**Table of bulk modulus, Poisson's ratio, Young's modulus and mean nearest-neighbour distance for crystals that contain iodine**

The bulk modulus, Poisson's ratio, Young's modulus and mean nearest-neighbour distance were calculated for 14 crystals that contain iodine. The method is PET-OMat-S. The program is UPET.

```json
[
  {"crystal": "Ca4I5Br3", "structure": "Cm", "bulk modulus (GPa)": 10, "Poisson's ratio": 0.22, "Young's modulus (GPa)": 17.00, "mean nearest-neighbour distance (Å)": 3.0152},
  {"crystal": "Ca2I3Br", "structure": "C2/m", "bulk modulus (GPa)": 15, "Poisson's ratio": 0.26, "Young's modulus (GPa)": 20.71, "mean nearest-neighbour distance (Å)": 3.0430},
  {"crystal": "Cs3SbAsI9", "structure": "P3m1", "bulk modulus (GPa)": 8, "Poisson's ratio": 0.28, "Young's modulus (GPa)": 10.30, "mean nearest-neighbour distance (Å)": 3.1862},
  {"crystal": "KGeI3", "structure": "cubic perovskite", "bulk modulus (GPa)": 21, "Poisson's ratio": 0.29, "Young's modulus (GPa)": 27.21, "mean nearest-neighbour distance (Å)": 3.2247},
  {"crystal": "CsGeI2Cl", "structure": "Pmmm", "bulk modulus (GPa)": 18, "Poisson's ratio": 0.29, "Young's modulus (GPa)": 22.47, "mean nearest-neighbour distance (Å)": 3.0897},
  {"crystal": "Cs4SnPb3I12", "structure": "Pm", "bulk modulus (GPa)": 9, "Poisson's ratio": 0.29, "Young's modulus (GPa)": 11.32, "mean nearest-neighbour distance (Å)": 3.3533},
  {"crystal": "LiCuHgI4", "structure": "P222", "bulk modulus (GPa)": 14, "Poisson's ratio": 0.30, "Young's modulus (GPa)": 17.03, "mean nearest-neighbour distance (Å)": 2.6902},
  {"crystal": "CsSnIBrCl", "structure": "Pmmm", "bulk modulus (GPa)": 19, "Poisson's ratio": 0.30, "Young's modulus (GPa)": 22.72, "mean nearest-neighbour distance (Å)": 3.1645},
  {"crystal": "CsSnI2Cl", "structure": "P4/mmm", "bulk modulus (GPa)": 18, "Poisson's ratio": 0.30, "Young's modulus (GPa)": 21.17, "mean nearest-neighbour distance (Å)": 3.2306},
  {"crystal": "Hg2As3I", "structure": "C2/c", "bulk modulus (GPa)": 30, "Poisson's ratio": 0.32, "Young's modulus (GPa)": 32.47, "mean nearest-neighbour distance (Å)": 2.6649},
  {"crystal": "La2Ir2I", "structure": "P6_3/mmc", "bulk modulus (GPa)": 57, "Poisson's ratio": 0.32, "Young's modulus (GPa)": 60.07, "mean nearest-neighbour distance (Å)": 2.9853},
  {"crystal": "Cd4Bi6ICl", "structure": "C2", "bulk modulus (GPa)": 15, "Poisson's ratio": 0.35, "Young's modulus (GPa)": 13.61, "mean nearest-neighbour distance (Å)": 2.8606},
  {"crystal": "K2SnI6", "structure": "P2_1/c", "bulk modulus (GPa)": 6, "Poisson's ratio": 0.36, "Young's modulus (GPa)": 5.08, "mean nearest-neighbour distance (Å)": 3.0744},
  {"crystal": "CuI", "structure": "zinc blende", "bulk modulus (GPa)": 41, "Poisson's ratio": 0.37, "Young's modulus (GPa)": 32.67, "mean nearest-neighbour distance (Å)": 2.6248}
]
```

The Young's modulus is highest for La2Ir2I (60.07 GPa) and lowest for K2SnI6 (5.08 GPa). The Young's modulus and the bulk modulus tend to rise together. A higher Young's modulus mostly goes with a higher bulk modulus. One exception is LiCuHgI4. It has a higher Young's modulus than Cd4Bi6ICl (17.03 GPa against 13.61 GPa), but a lower bulk modulus (14 GPa against 15 GPa).